Density of states near the Fermi level, maximum atomic spin moment and degree of spin polarisation near the Fermi level of selected crystals that contain iron

The table below lists density of states near the Fermi level, maximum atomic spin moment and degree of spin polarisation near the Fermi level for 11 crystals that contain iron, calculated with PBEsol in Quantum ESPRESSO. Note on the mass column: it is determined by the formula and involves no calculation.

```json
[
  {"crystal": "MnFe2 (CdI2 type)", "DOS within 0.2 eV of the Fermi level (states/eV per atom)": 1.477, "mean atomic mass (u)": 56, "max. spin moment of an atom (μB)": 0.83, "degree of spin polarisation (%)": 11.4},
  {"crystal": "MnFeCo2 (P4mm)", "DOS within 0.2 eV of the Fermi level (states/eV per atom)": 1.590, "mean atomic mass (u)": 57, "max. spin moment of an atom (μB)": 1.23, "degree of spin polarisation (%)": 9.5},
  {"crystal": "Fe3Se4 (C2/m)", "DOS within 0.2 eV of the Fermi level (states/eV per atom)": 0.914, "mean atomic mass (u)": 69, "max. spin moment of an atom (μB)": 1.35, "degree of spin polarisation (%)": 26.1},
  {"crystal": "MnFe3 (R-3m)", "DOS within 0.2 eV of the Fermi level (states/eV per atom)": 1.157, "mean atomic mass (u)": 56, "max. spin moment of an atom (μB)": 2.10, "degree of spin polarisation (%)": 51.9},
  {"crystal": "Mn2Fe2Ni (I4mm)", "DOS within 0.2 eV of the Fermi level (states/eV per atom)": 1.509, "mean atomic mass (u)": 56, "max. spin moment of an atom (μB)": 2.56, "degree of spin polarisation (%)": 21.4},
  {"crystal": "FeCo2Pd2 (R3m)", "DOS within 0.2 eV of the Fermi level (states/eV per atom)": 0.962, "mean atomic mass (u)": 77, "max. spin moment of an atom (μB)": 2.77, "degree of spin polarisation (%)": 61.3},
  {"crystal": "Fe2CoPd (Pmmm)", "DOS within 0.2 eV of the Fermi level (states/eV per atom)": 1.014, "mean atomic mass (u)": 69, "max. spin moment of an atom (μB)": 2.78, "degree of spin polarisation (%)": 71.6},
  {"crystal": "Fe2Ni2O (Cmmm)", "DOS within 0.2 eV of the Fermi level (states/eV per atom)": 0.682, "mean atomic mass (u)": 49, "max. spin moment of an atom (μB)": 2.80, "degree of spin polarisation (%)": 58.1},
  {"crystal": "FeNi6Pd (P4/mmm)", "DOS within 0.2 eV of the Fermi level (states/eV per atom)": 1.127, "mean atomic mass (u)": 64, "max. spin moment of an atom (μB)": 2.81, "degree of spin polarisation (%)": 68.3},
  {"crystal": "FeNiPtIr (P2/m)", "DOS within 0.2 eV of the Fermi level (states/eV per atom)": 1.039, "mean atomic mass (u)": 125, "max. spin moment of an atom (μB)": 2.88, "degree of spin polarisation (%)": 29.6},
  {"crystal": "InFe2O4 (R-3m)", "DOS within 0.2 eV of the Fermi level (states/eV per atom)": 0.498, "mean atomic mass (u)": 42, "max. spin moment of an atom (μB)": 3.52, "degree of spin polarisation (%)": 97.3}
]
```

The maximum atomic spin moment of InFe2O4 is the largest in the set (3.52 μB), and that of MnFe2 is the smallest (0.83 μB). There is a positive tendency between maximum atomic spin moment and degree of spin polarisation near the Fermi level. Where the maximum atomic spin moment is larger, the degree of spin polarisation near the Fermi level is mostly higher too. FeNiPtIr and FeCo2Pd2 do not fit the tendency. The maximum atomic spin moment of FeNiPtIr is larger (2.88 μB against 2.77 μB), while its degree of spin polarisation near the Fermi level is lower (29.6 % against 61.3 %). 4 of the crystals contain manganese. Their mean maximum atomic spin moment is 1.68 μB, compared with 2.70 μB for the rest.